This table holds 9 films with (11-20) faces that contain oxygen. Its columns give the minimum direct gap, electron affinity and surface energy. All values came from r2SCAN calculations in VASP 6.6.1.

| crystal | crystal structure | film | minimum direct gap (eV) | electron affinity (eV) | surface energy (J/m²) |
|---|---|---|---|---|---|
| LiSbO3(11-20) | R-3 | 5.2 Å | 2.52 | 4.8 | 1.1 |
| GaAgO2(11-20) | R-3m | 4.5 Å | 1.22 | 4.2 | 1.2 |
| LuGaO3(11-20) | R3c | 8.1 Å | 3.08 | 3.6 | 1.4 |
| Al2O3(11-20) | R3m | 9.0 Å | 4.26 | 2.9 | 1.7 |
| MgScGaO4(11-20) | R3m | 6.6 Å | 3.79 | 2.3 | 1.4 |
| MgO(11-20) | wurtzite | 9.9 Å | 3.78 | 2.1 | 1.6 |
| LuYO3(11-20) | P3m1 | 7.3 Å | 3.25 | 1.4 | 1.6 |
| LaCuO2(11-20) | R-3m | 7.6 Å | 2.40 | 1.4 | 0.8 |
| NaLaO2(11-20) | R-3m | 5.4 Å | 2.28 | 1.2 | 1.3 |

- The largest minimum direct gap belonged to Al2O3(11-20). It came to 4.26 eV. The smallest belonged to GaAgO2(11-20), at 1.22 eV.
- We saw a tendency in the table. Where the surface energy was higher, the minimum direct gap was mostly larger too.
- GaAgO2(11-20) went against this. Its surface energy was higher than that of LaCuO2(11-20) (1.2 J/m² against 0.8 J/m²). Yet its minimum direct gap was smaller: 1.22 eV against 2.40 eV.
- Another case went against the trend. We compared LuYO3(11-20) with MgScGaO4(11-20). The surface energy was higher for LuYO3(11-20) (1.6 J/m² against 1.4 J/m²). The minimum direct gap of LuYO3(11-20) was smaller than that of MgScGaO4(11-20), though (3.25 eV against 3.79 eV).